Mean nearest-neighbour distance and layer spacing of sheets that contain gallium

This table holds calculated mean nearest-neighbour distance and layer spacing for 13 sheets that contain gallium. The calculations used PET-OMat-S+D3(BJ) and were run in UPET.

\begin{tabular}{lrrr}
\hline
crystal & form & mean nearest-neighbour distance (Å) & layer spacing (Å) \\
\hline
GaIn5Te2Se4 & 2 layers & 2.6669 & 8.3713 \\
GaInTeS & turned 180°, S over Ga & 2.6038 & 8.1587 \\
GaIn2Se3 & 2 layers & 2.5832 & 8.2006 \\
GaTe & 3 layers & 2.5647 & 8.2040 \\
Ga2TeSe & 4 layers & 2.5156 & 8.0445 \\
GaInSeS & 4 layers & 2.5107 & 7.9978 \\
AlGaIn2Se6 & 2 layers & 2.4964 & 6.0116 \\
Ga3InSe4 & 2 layers & 2.4949 & 8.0524 \\
Ga5InSe6 & 2 layers & 2.4841 & 8.0058 \\
GaSe & turned 180°, Se over Se & 2.4629 & 8.5779 \\
Ga4TeSe2S & 2 layers & 2.4550 & 7.8305 \\
Ga5InSe4S2 & 2 layers & 2.4253 & 7.9500 \\
ScGaS3 & 2 layers & 2.3425 & 8.9418 \\
\hline
\end{tabular}

The largest mean nearest-neighbour distance is found for GaIn5Te2Se4, with 2.6669 Å. The smallest is found for ScGaS3, with 2.3425 Å. The layer spacing does not follow the mean nearest-neighbour distance in any clear way in these data. The mean nearest-neighbour distance is 2.4964 Å for AlGaIn2Se6 and 2.4841 Å for Ga5InSe6, almost equal. The layer spacing, however, is 6.0116 Å and 8.0058 Å.